Minimum direct gaps of selected crystals that contain sulfur

The table lists the minimum direct gaps of 8 crystals that contain sulfur, calculated at the BLYP level with Quantum ESPRESSO. Structural relaxation preceded the present calculations and was carried out with PBEsol. Values of the mean atomic mass follow from the formula of each crystal and are not calculation results.

| crystal | structure | minimum direct gap (eV) | mean atomic mass (u) |
|---|---|---|---|
| KLiH2S2 | P-4m2 | 3.21 | 18.7 |
| MgS | P6_3mc | 3.61 | 28.2 |
| MgIn2S4 | spinel | 1.83 | 54.6 |
| In2CdS4 | spinel | 1.33 | 67.2 |
| CdS | P6_3mc | 1.10 | 72.2 |
| CdS | wurtzite | 1.14 | 72.2 |
| Rb2PtS2 | Immm | 1.92 | 86.0 |
| Pb3SeS2 | P-3m1 | 0.41 | 127.4 |

Of all entries, MgS shows the largest minimum direct gap, 3.61 eV, whereas the minimum direct gap of Pb3SeS2, 0.41 eV, is the smallest. Crystals with a higher mean atomic mass tend to have a smaller minimum direct gap. A counterexample is given by Rb2PtS2 and In2CdS4. With a mean atomic mass of 86.0 u, Rb2PtS2 exceeds In2CdS4 (67.2 u) in this respect, but its minimum direct gap, 1.92 eV, is larger than the 1.33 eV found for In2CdS4. For the 3 entries that contain cadmium, the mean minimum direct gap amounts to 1.19 eV, as against 2.20 eV for the rest.